Effective hole mass, effective electron mass and band gap across crystals of two elements

The table lists the effective hole mass, effective electron mass and band gap of 14 crystals of two elements, calculated with mBJ in VASP. All structures were relaxed with PBEsol before these calculations.

| crystal | structure | hole mass (mₑ) | electron mass (mₑ) | band gap (eV) |
|---|---|---|---|---|
| Al2O3 | C2/m | 4.029 | 0.430 | 6.512 |
| Ta2O5 | Pmmn | 2.843 | 0.557 | 3.579 |
| CaC2 | I4/mmm | 2.683 | 0.492 | 2.594 |
| ZrO2 | Pca2_1 | 2.181 | 1.387 | 4.837 |
| Ga2O3 | R-3c | 1.633 | 0.320 | 4.849 |
| SiO2 | rutile | 1.436 | 0.451 | 6.837 |
| Li2S | antifluorite | 0.913 | 0.444 | 4.787 |
| ZnS | wurtzite | 0.661 | 0.270 | 3.894 |
| Li3Sb | P6_3/mmc | 0.516 | 0.319 | 1.042 |
| ZnSe | wurtzite | 0.449 | 0.195 | 2.915 |
| ZnSe | R3m | 0.434 | 0.192 | 2.894 |
| ZnTe | R3m | 0.332 | 0.163 | 2.573 |
| BAs | wurtzite | 0.319 | 0.327 | 1.709 |
| InP | wurtzite | 0.300 | 0.128 | 1.708 |

A larger effective hole mass tends to go with a larger band gap. Compare Ta2O5 with SiO2: Ta2O5 has the larger effective hole mass (2.843 mₑ versus 1.436 mₑ) but the smaller band gap (3.579 eV versus 6.837 eV).